For 6 crystals of space group P-6m2 that contain nitrogen, the minimum direct gap, lattice parameter a and density given below were calculated with LDA using CP2K. The column for mean atomic mass reflects only the formula of each crystal, not any calculated property.

| crystal | minimum direct gap (eV) | a (Å) | density (g/cm³) | mean atomic mass (u) |
|---|---|---|---|---|
| ScAlN2 | 2.0 | 3.4903 | 3.7 | 25 |
| Ga6PN5 | 0.3 | 3.3198 | 4.4 | 43 |
| Al6PN5 | 1.6 | 3.2618 | 2.2 | 22 |
| AlGa5N6 | 1.9 | 3.1767 | 5.0 | 38 |
| B4AsN3 | 0.4 | 2.7712 | 3.0 | 20 |
| B6PN5 | 0.6 | 2.6329 | 2.3 | 14 |

In most pairs of crystals, the one whose mean atomic mass is higher also has the higher density. Take Ga6PN5 and AlGa5N6. The mean atomic mass of Ga6PN5 is higher, 43 u against 38 u, but its density, 4.4 g/cm³, is lower than that of AlGa5N6, 5.0 g/cm³. Density is mean atomic mass divided by volume per atom, so the larger volume per atom of Ga6PN5, 16.3 Å³ against 12.8 Å³ for AlGa5N6, makes it the less dense of the two despite its heavier atoms. Along the series B6PN5 2.3 g/cm³, Al6PN5 2.2 g/cm³, Ga6PN5 4.4 g/cm³, in which a single element descends one group, the density changes direction along the way. Among the crystals listed, AlGa5N6 has the highest density, at 5.0 g/cm³, and Al6PN5 the lowest density, at 2.2 g/cm³.